The table below lists the static permittivity, bulk modulus and isotopically pure lattice thermal conductivity at 300 K of 7 crystals of space group P-4m2, as calculated with PBEsol in VASP.

| crystal | static relative permittivity | bulk modulus (GPa) | lattice thermal conductivity at 300 K, single isotopes (W/(m K)) |
|---|---|---|---|
| Al2AsP | 11 | 79.4 | 50 |
| YScN2 | 13 | 132.2 | 43 |
| ScAlN2 | 11 | 169.5 | 84 |
| Mg3HgS4 | 9 | 58.6 | 4 |
| Ga4AsP3 | 13 | 81.4 | 42 |
| GeSiC2 | 11 | 203.7 | 344 |
| SiC3 | 9 | 289.2 | 244 |

Crystals with a higher bulk modulus tended to have a higher isotopically pure lattice thermal conductivity at 300 K as well. Compared with Al2AsP, YScN2 had a higher bulk modulus, 132.2 GPa against 79.4 GPa, and yet a lower isotopically pure lattice thermal conductivity at 300 K, 43 W/(m K) against 50 W/(m K), contrary to the tendency. The highest bulk modulus in the table was that of SiC3 (289.2 GPa), and the lowest was that of Mg3HgS4 (58.6 GPa).